**Summary: maximum atomic spin moments of crystals of space group C2/m**

For 7 crystals of space group C2/m I computed the maximum atomic spin moments with LDA in VASP 6.6.1. The table gives the results. The crystal structures had been relaxed with PBE before these calculations. The mean atomic mass requires no calculation beyond the formula itself.

| crystal | max. spin moment of an atom (μB) | mean atomic mass (u) |
|---|---|---|
| Mn5CdSe6 | 3.958 | 72 |
| V2Mn2O7 | 4.152 | 29 |
| Sr2RuPbO6 | 0.888 | 58 |
| Mn5CdTe6 | 3.649 | 96 |
| ZrVCr4C4 | 0.000 | 40 |
| Ti3NbO8 | 0.000 | 30 |
| Mn5CdS6 | 3.881 | 48 |

Replacing one element by the next in its group, as in Mn5CdS6 3.881 μB, Mn5CdSe6 3.958 μB, Mn5CdTe6 3.649 μB, moves the maximum atomic spin moment up and down rather than steadily. Knowing the maximum atomic spin moment of a crystal here says little about its mean atomic mass. Taking the 4 crystals that contain manganese separately, I get a mean maximum atomic spin moment of 3.910 μB. The other crystals average 0.296 μB.